Crystals with the cubic perovskite structure: density and minimum direct gap

Using SIESTA 5.4.2 with PBEsol+D3, we calculated the density and minimum direct gap of 10 crystals with the cubic perovskite structure. The table summarises these values.

| crystal | density (g/cm³) | minimum direct gap (eV) |
|---|---|---|
| AlBiO3 | 8.9 | 1.90 |
| CsCdF3 | 5.7 | 4.39 |
| KHgF3 | 5.5 | 3.38 |
| SrSiO3 | 5.6 | 3.59 |
| KMgF3 | 3.2 | 7.46 |
| KPbF3 | 4.8 | 2.77 |
| KCdF3 | 4.1 | 4.73 |
| CaSiO3 | 4.2 | 4.91 |
| NaMgF3 | 2.9 | 6.42 |
| RbCdF3 | 5.0 | 4.63 |

Among these crystals, AlBiO3 has the highest density, at 8.9 g/cm³, and NaMgF3 the lowest density, at 2.9 g/cm³. Crystals with a larger minimum direct gap mostly have a lower density, although this is a tendency rather than a strict rule. Compare CsCdF3 with KPbF3. Although the minimum direct gap of CsCdF3 (4.39 eV) is larger than that of KPbF3 (2.77 eV), the density of CsCdF3 (5.7 g/cm³) is higher than that of KPbF3 (4.8 g/cm³). If we separate out the 3 crystals that contain oxygen, their density averages 6.2 g/cm³. For the rest, the average is 4.5 g/cm³. Consider KCdF3 4.1 g/cm³, RbCdF3 5.0 g/cm³, CsCdF3 5.7 g/cm³. Here a single element is replaced by the one below it in the same group, and each time the density increases.